Properties of crystals that contain indium: minimum direct gap and effective electron mass

For 9 crystals that contain indium, the minimum direct gap and effective electron mass were calculated with TASK, using GPAW, and are collected in the table. The crystal structures had been relaxed beforehand with r2SCAN. Values of mean atomic mass are taken from the formula and were not calculated.

| crystal | structure | minimum direct gap (eV) | electron mass (mₑ) | mean atomic mass (u) |
|---|---|---|---|---|
| In4SbP3 | P-43m | 0.944 | 0.1 | 84.25 |
| In2BN3 | P6_3mc | 1.067 | 0.1 | 47.08 |
| YGaIn2N4 | Pm | 1.612 | 0.2 | 55.54 |
| InCu2BS4 | I-4 | 2.085 | 0.3 | 47.62 |
| YSc2InN4 | P4mm | 1.252 | 0.3 | 43.71 |
| InCl | rock salt | 2.780 | 0.4 | 75.13 |
| KMg2InS4 | I-42m | 4.491 | 0.4 | 41.35 |
| InF3 | ReO3 type | 7.050 | 0.5 | 42.95 |
| InAsS4 | I-4 | 3.112 | 1.0 | 53.00 |

The minimum direct gap ranges from 0.944 eV for In4SbP3 to 7.050 eV for InF3. Crystals with a larger effective electron mass mostly have a larger minimum direct gap as well. An exception is seen for YSc2InN4 and YGaIn2N4: YSc2InN4 has the larger effective electron mass of the two (0.3 mₑ against 0.2 mₑ), yet its minimum direct gap is smaller (1.252 eV against 1.612 eV). The 3 crystals that contain nitrogen have a mean minimum direct gap of 1.310 eV, against 3.410 eV for the remaining crystals.